This table holds calculated volume per atom and product of resistivity and mean free path for 18 crystals of space group P6/mmm. The calculations used PBEsol as implemented in VASP 6.6.1.

```
crystal   volume per atom (Å³)  resistivity × mean free path (×10⁻¹⁶ Ω m²)
BaAu2                    27.29                                      22.711
In2Tl                    27.06                                       9.396
SrAg5                    20.85                                      11.379
YSi2                     18.61                                       7.798
SrZn5                    17.80                                      12.235
YPt5                     17.70                                       9.548
Ni3Sn2Sb                 16.87                                      10.282
CaZn5                    16.81                                      11.858
In2Ni3Sb                 16.76                                      10.341
YZn5                     16.25                                      14.224
Ni3CuSn2                 15.68                                      15.073
SrCu5                    15.39                                      10.009
VAl2                     14.42                                      11.217
YCu5                     14.32                                       9.884
VGa2                     14.13                                      12.952
LaIr3B2                  13.67                                      16.221
NbC2                      8.75                                       4.236
VB2                       7.68                                       7.107
```

In this set, the product of resistivity and mean free path is no guide to the volume per atom. Similar product of resistivity and mean free path, different volume per atom: In2Tl with 9.396 ×10⁻¹⁶ Ω m² and 27.06 Å³, YPt5 with 9.548 ×10⁻¹⁶ Ω m² and 17.70 Å³.